# A table of sheets that contain tellurium and their work function, density of states near the Fermi level and mean nearest-neighbour distance

This table covers 10 sheets that contain tellurium. Its columns show the work function, density of states near the Fermi level and mean nearest-neighbour distance. Each value is the result of a calculation with PBE, done in CP2K 2026.2.

| crystal | work function (eV) | DOS within 0.2 eV of the Fermi level (states/eV per atom) | mean nearest-neighbour distance (Å) |
|---|---|---|---|
| NbWTe3S | 4.95 | 0.750 | 2.615 |
| TaTe2 | 4.33 | 0.733 | 2.816 |
| TiTaTe2S2 | 4.76 | 0.607 | 2.571 |
| TaMoTe2S2 | 4.46 | 0.605 | 2.568 |
| ZrTaTe2S2 | 4.77 | 0.566 | 2.621 |
| HfTaTe2S2 | 4.69 | 0.504 | 2.615 |
| Ga2Te2S | 5.07 | 0.391 | 2.714 |
| In2Te2S | 5.25 | 0.381 | 2.894 |
| Zr2Te3Se | 4.98 | 0.196 | 2.808 |
| In2GeTe4 | 5.18 | 0.191 | 2.945 |

At the top for density of states near the Fermi level stands NbWTe3S, with 0.750 states/eV per atom. At the bottom stands In2GeTe4, with 0.191 states/eV per atom. In most cases, the crystal with the larger work function has the lower density of states near the Fermi level. Not every crystal fits. NbWTe3S has a larger work function than TaMoTe2S2, 4.95 eV against 4.46 eV. Yet its density of states near the Fermi level is higher, 0.750 states/eV per atom against 0.605 states/eV per atom. NbWTe3S and Zr2Te3Se nearly match in work function (4.95 eV and 4.98 eV). Their density of states near the Fermi level values, 0.750 states/eV per atom and 0.196 states/eV per atom, are far apart. The 5 crystals that contain tantalum have a mean density of states near the Fermi level of 0.603 states/eV per atom. The others average 0.382 states/eV per atom.